# Calculated band gaps for crystals of space group P3_221

The values in the following table, the band gaps of 6 crystals of space group P3_221, were obtained from TASK calculations in GPAW 26.7.0. The crystal structures had been relaxed beforehand with a different method, r2SCAN+D3(BJ). The mean atomic mass needs no calculation of the crystal, since it follows from the formula alone.

```
crystal  mean atomic mass (u)  band gap (eV)
S                        32.1           2.58
HgS                     116.3           2.23
Se                       79.0           1.80
HgSe                    139.8           1.47
Te                      127.6           1.27
HgTe                    164.1           1.07
```

Of the crystals in the table, S has the largest band gap, at 2.58 eV, while HgTe has the smallest, at 1.07 eV. On the whole, the mean atomic mass is lower where the band gap is larger, although the rule is not strict. One exception is HgS, which has a larger band gap than Se (2.23 eV against 1.80 eV) but a higher mean atomic mass (116.3 u against 79.0 u).